Table of change in volume per atom and distance to the site's neighbours for point defects in crystals that contain sulfur

The values in the following table are change in volume per atom and distance to the site's neighbours for 10 point defects in crystals that contain sulfur, all computed with r2SCAN+D3(BJ) in VASP.

| crystal | crystal structure | defect | change in volume (%) | mean distance to neighbours (Å) |
|---|---|---|---|---|
| W2TeSe2S | P3m1 | 25% P | -1.4 | 2.38 |
| Hf2TeSeS2 | P3m1 | 12.5% Sc | 0.0 | 2.54 |
| Hf3SeS5 | P3m1 | Ta-doped, cell of 36 atoms | -1.2 | 2.54 |
| TiSn2S6 | P-31m | 25% Sb | 0.0 | 2.56 |
| ZrMoS4 | P-6m2 | Se-doped, cell of 24 atoms | 1.0 | 2.57 |
| W4Se3S5 | Cm | 25% Sb | 6.8 | 2.65 |
| BiSCl | Pnma | 25% P | -0.3 | 2.67 |
| Mo4Se7S | P3m1 | 25% Sb | 6.1 | 2.68 |
| Mo2SeS3 | P2_1/m | Te-doped, cell of 24 atoms | 2.0 | 2.69 |
| ZrSn3S8 | C2/m | 6.25% Sb | 6.1 | 2.75 |

In most pairs of crystals, the one with the larger change in volume per atom also has the larger distance to the site's neighbours. For W4Se3S5 with 25% Sb and Te-doped Mo2SeS3 the order is different: W4Se3S5 with 25% Sb has the larger change in volume per atom (6.8 % versus 2.0 %), while its distance to the site's neighbours (2.65 Å) is smaller than that of Te-doped Mo2SeS3 (2.69 Å).